The maximum shift of a host atom and outward shift of the neighbours given here for 12 indium vacancies are results of PBEsol calculations carried out with Quantum ESPRESSO.

| crystal | crystal structure | defect | max. shift of a host atom (Å) | mean outward shift of neighbours (Å) |
|---|---|---|---|---|
| In5Sb2As3 | R3m | In vacancy (site 1 of 5), cell of 29 atoms | 2.31 | −0.7 |
| Al2In4Sb3As3 | P3m1 | In vacancy (site 3 of 4), cell of 35 atoms | 0.60 | −0.5 |
| GaIn4As5 | R3m | In vacancy (site 2 of 4), cell of 29 atoms | 0.48 | −0.4 |
| Ga3In3As5P | Pmm2 | In vacancy (next to 2 As and 2 P), cell of 23 atoms | 0.58 | −0.4 |
| InP | I-4m2 | In vacancy, +2% biaxial strain in the (001) plane, cell of 31 atoms | 0.30 | −0.3 |
| In2AsP | Cm | In vacancy (site 3 of 6), cell of 23 atoms | 0.40 | −0.3 |
| TaInSe2 | P-6m2 | In vacancy, cell of 35 atoms | 0.07 | 0.0 |
| ScNbInC | P-6m2 | In vacancy (next to 6 In and 6 Sc), cell of 31 atoms | 0.04 | 0.0 |
| Ga2InN3 | P3m1 | In vacancy (site 2 of 2), cell of 35 atoms | 0.19 | 0.0 |
| YScInN3 | Imm2 | In vacancy, cell of 29 atoms | 0.15 | 0.1 |
| ScZnInO4 | R3m | In vacancy, cell of 27 atoms | 0.30 | 0.2 |
| KInTe2 | I4/mcm | In vacancy, cell of 31 atoms | 0.47 | 0.4 |

The outward shift of the neighbours ranges from −0.7 Å for the In vacancy in In5Sb2As3 to 0.4 Å for the In vacancy in KInTe2. A tendency is seen for the outward shift of the neighbours to be smaller in crystals whose maximum shift of a host atom is larger. The In vacancy in KInTe2 does not follow this tendency. Compared with the In vacancy in TaInSe2, it has the larger maximum shift of a host atom (0.47 Å against 0.07 Å), but the larger outward shift of the neighbours (0.4 Å against 0.0 Å). The In vacancy in ScZnInO4 and the In vacancy in ScNbInC also run counter to the tendency, since for the In vacancy in ScZnInO4 a larger maximum shift of a host atom (0.30 Å vs. 0.04 Å for the In vacancy in ScNbInC) is accompanied by a larger outward shift of the neighbours (0.2 Å vs. 0.0 Å for the In vacancy in ScNbInC). The mean outward shift of the neighbours is −0.5 Å for the 5 crystals that contain arsenic and 0.1 Å for all others in the table.